**Crystals of space group P4/mmm that contain fluorine and their elastic constant C44 and density**

What follows is a table of 8 crystals of space group P4/mmm that contain fluorine with their elastic constant C44 and density. None of the values is measured. All were calculated at the PET-MAD-S 1.6+D3(BJ) level using UPET.

| crystal | C44 (GPa) | density (g/cm³) |
|---|---|---|
| Cs2CdCl2F2 | 0.5 | 4.2 |
| CsKF2 | 1.9 | 3.8 |
| Rb2BaZnF6 | 6.1 | 4.1 |
| Rb4SrSe2F2 | 9.1 | 2.7 |
| Al2InF9 | 24.6 | 3.4 |
| Rb2CaZnF6 | 26.1 | 4.2 |
| ScAl2F9 | 33.0 | 2.8 |
| Rb2MgZnF6 | 49.4 | 4.6 |

No crystal in the table exceeds Rb2MgZnF6 in elastic constant C44, which reaches 49.4 GPa there, and none falls below Cs2CdCl2F2, at 0.5 GPa. In this set, the density does not follow the elastic constant C44 in any recognisable way.